Here are 6 crystals of space group P6_3/m. Their Poisson's ratio and lattice parameter c were calculated with PET-OMAD-S in UPET 0.3.1.

| crystal | Poisson's ratio | c (Å) |
|---|---|---|
| InMo3Te3 | 0.241 | 4.548 |
| InMo3S3 | 0.213 | 4.436 |
| LaCl3 | 0.275 | 4.382 |
| Sn3P4 | 0.328 | 4.024 |
| Ge3N4 | 0.314 | 3.084 |
| Si3N4 | 0.302 | 2.913 |

Where the lattice parameter c is larger, the Poisson's ratio is mostly lower. An exception: Sn3P4 has a larger lattice parameter c than Si3N4 (4.024 Å, 2.913 Å), and still its Poisson's ratio is higher (0.328, 0.302). The Poisson's ratio ranges from 0.213 for InMo3S3 to 0.328 for Sn3P4. Similar lattice parameter c does not mean similar Poisson's ratio: InMo3S3 and LaCl3 have 4.436 Å and 4.382 Å, but 0.213 and 0.275.